Crystals of space group P3m1 that contain tin compared by density and lattice parameter a

Here are 13 crystals of space group P3m1 that contain tin. Their density and lattice parameter a were calculated with LDA in GPAW. Mean atomic masses are from the formulas, not from the runs.

| crystal | density (g/cm³) | a (Å) | mean atomic mass (u) |
|---|---|---|---|
| Sn5C | 6.175 | 4.19 | 100.93 |
| Ge6SnPb | 6.196 | 4.14 | 95.21 |
| SiGe7Sn4 | 5.488 | 4.13 | 84.28 |
| Ge7Sn | 5.515 | 4.05 | 78.39 |
| Si2Sn | 4.079 | 4.03 | 58.29 |
| Si3Sn | 3.700 | 3.99 | 50.74 |
| Si7Sn | 3.092 | 3.89 | 39.41 |
| PtSnSe2S2 | 7.254 | 3.68 | 89.31 |
| HfSnSe2S2 | 6.286 | 3.66 | 86.54 |
| Sn3SeS5 | 4.971 | 3.66 | 66.16 |
| Si3Ge2SnC2 | 4.689 | 3.57 | 46.53 |
| BeSnS2 | 3.829 | 3.50 | 47.96 |
| Si3SnC4 | 4.552 | 3.18 | 31.38 |

The density and the mean atomic mass tend to move together: higher density, higher mean atomic mass. One exception is Si3SnC4. Its density is higher than that of Si3Sn (4.552 g/cm³ vs 3.700 g/cm³), but its mean atomic mass is lower (31.38 u vs 50.74 u).

Si3Sn has heavier atoms than Si3SnC4 but is still less dense. Its atoms take up more room, 22.8 Å³ against 11.4 Å³, and with density being mean atomic mass over volume per atom, that settles it. PtSnSe2S2 is likewise an exception. Compared with Sn5C, it has the higher density (7.254 g/cm³ against 6.175 g/cm³), while its mean atomic mass (89.31 u) is lower than that of Sn5C (100.93 u). The reason Sn5C comes out less dense than PtSnSe2S2, despite heavier atoms, is its volume per atom of 27.1 Å³ against 20.4 Å³. Since density is mass per atom divided by volume per atom, the extra room outweighs the extra mass. The density ranges from 3.092 g/cm³ for Si7Sn to 7.254 g/cm³ for PtSnSe2S2.

Some of these crystals exist only on paper, and calculations of this kind can't show which of them can be made.